**Mean nearest-neighbour distance, density and formation energy across crystals that contain germanium**

Calculations with MACE-MPA-0 in MACE supplied the mean nearest-neighbour distance, density and formation energy shown for the 10 crystals that contain germanium in this table. No calculation lies behind the mean atomic mass, which is determined by the composition given in the formula.

| crystal | structure | mean nearest-neighbour distance (Å) | density (g/cm³) | mean atomic mass (u) | formation energy (eV/atom) |
|---|---|---|---|---|---|
| Al3Ge | P6_3/mmc | 2.839 | 3.7 | 38.39 | 0.107 |
| Mg3BeGe4P8 | C2 | 2.337 | 3.0 | 38.76 | -0.272 |
| CaSiGe2S5 | Cm | 2.398 | 3.1 | 41.52 | -0.606 |
| VGe3S8 | Immm | 2.348 | 3.7 | 43.78 | -0.177 |
| Ca3GeS | Pm-3m | 2.829 | 2.6 | 44.98 | -0.917 |
| Ni4SiGe | C2/m | 2.353 | 8.1 | 55.91 | -0.388 |
| Co4SiGe3 | Cm | 2.367 | 7.7 | 60.21 | -0.283 |
| Si3Ge4Sn | Pmm2 | 2.441 | 4.4 | 61.69 | 0.058 |
| GePbB2C | Ima2 | 1.864 | 6.5 | 62.69 | 0.480 |
| WSiGe | P3_212 | 2.604 | 11.1 | 94.85 | -0.074 |

No crystal here exceeds WSiGe in density, and none falls below Ca3GeS, whose value of 2.6 g/cm³ compares with 11.1 g/cm³ for WSiGe. Sorting the table by mean atomic mass shows the density changing in the same direction in most cases, if not in all. Compare Ca3GeS with Al3Ge. The former has the higher mean atomic mass, 44.98 u against 38.39 u, but its density is lower, 2.6 g/cm³ against 3.7 g/cm³. The lower density of Ca3GeS comes entirely from the space its atoms occupy. At 28.53 Å³ per atom, compared with 17.02 Å³ for Al3Ge, the larger volume more than offsets the heavier atoms. Another departure from the trend appears with Si3Ge4Sn and Ni4SiGe. Although the mean atomic mass of Si3Ge4Sn is higher (61.69 u compared with 55.91 u for Ni4SiGe), its density (4.4 g/cm³) is lower than that of Ni4SiGe (8.1 g/cm³). Si3Ge4Sn is less dense than Ni4SiGe despite its heavier atoms, and the reason is the room each atom takes up: 23.27 Å³ against 11.43 Å³. Averaged over the 3 crystals that contain sulfur, the density is 3.1 g/cm³, against 6.4 g/cm³ for the rest.